This table holds the estimated Vickers hardness and Poisson's ratio that I calculated for 9 crystals of space group P-43m. The calculations were done with WC in SIESTA.

| crystal | estimated Vickers hardness (GPa) | Poisson's ratio |
|---|---|---|
| SiC7 | 50.89 | 0.13 |
| AlIn3P4 | 5.22 | 0.29 |
| Ga4As3P | 6.64 | 0.24 |
| Ga3InSb4 | 3.88 | 0.28 |
| Al3InP4 | 6.23 | 0.28 |
| Ga4Sb3P | 5.00 | 0.25 |
| GaIn3Sb4 | 3.25 | 0.29 |
| Si5Sn3 | 6.24 | 0.24 |
| Si7Ge | 8.88 | 0.23 |

Sorting by estimated Vickers hardness shows a tendency: the crystals with a higher estimated Vickers hardness mostly have a lower Poisson's ratio. This does not hold for AlIn3P4 and Ga3InSb4. Although AlIn3P4 has the higher estimated Vickers hardness (5.22 GPa against 3.88 GPa), its Poisson's ratio of 0.29 is higher than that of Ga3InSb4, 0.28. The 3 crystals that contain silicon have a mean Poisson's ratio of 0.20. The others have a mean of 0.27.